For 12 crystals of space group P3m1 that contain phosphorus, the band gap, effective hole mass and density were calculated with PBE. The calculations were run in GPAW, and the results are collected in the table.

| crystal | band gap (eV) | hole mass (mₑ) | density (g/cm³) |
|---|---|---|---|
| ScAlP2 | 1.7 | 2.366 | 2.36 |
| AlInP2 | 1.5 | 0.290 | 3.60 |
| AlIn2P3 | 1.1 | 0.199 | 3.97 |
| AlGaBP3 | 1.0 | 0.268 | 3.09 |
| YGaP2 | 0.7 | 1.685 | 3.48 |
| Mg2ZnAsP | 0.7 | 0.184 | 3.74 |
| GaBSbP | 0.6 | 0.219 | 4.90 |
| Li3LaAsP | 0.6 | 0.464 | 3.94 |
| CaMg2BiP | 0.6 | 0.203 | 4.19 |
| Al4Sb2AsP | 0.3 | 0.253 | 3.66 |
| GaBP2 | 0.3 | 0.319 | 3.63 |
| K2Pb2SbP | 0.3 | 0.236 | 4.99 |

The effective hole mass of ScAlP2, 2.366 mₑ, is the largest value in the table. At the other end, 0.184 mₑ is obtained for Mg2ZnAsP. When the crystals are compared by effective hole mass, those with the larger values are mostly found to have a lower density. An exception is found for K2Pb2SbP and Mg2ZnAsP: the effective hole mass of K2Pb2SbP is larger (0.236 mₑ against 0.184 mₑ), yet its density is higher (4.99 g/cm³ against 3.74 g/cm³). The tendency is also broken by Li3LaAsP and AlGaBP3. With 0.464 mₑ, the effective hole mass of Li3LaAsP is larger than the 0.268 mₑ of AlGaBP3, whereas its density of 3.94 g/cm³ is higher than the 3.09 g/cm³ of AlGaBP3.

The band gaps given here were calculated with PBE, which usually yields smaller values than measurement.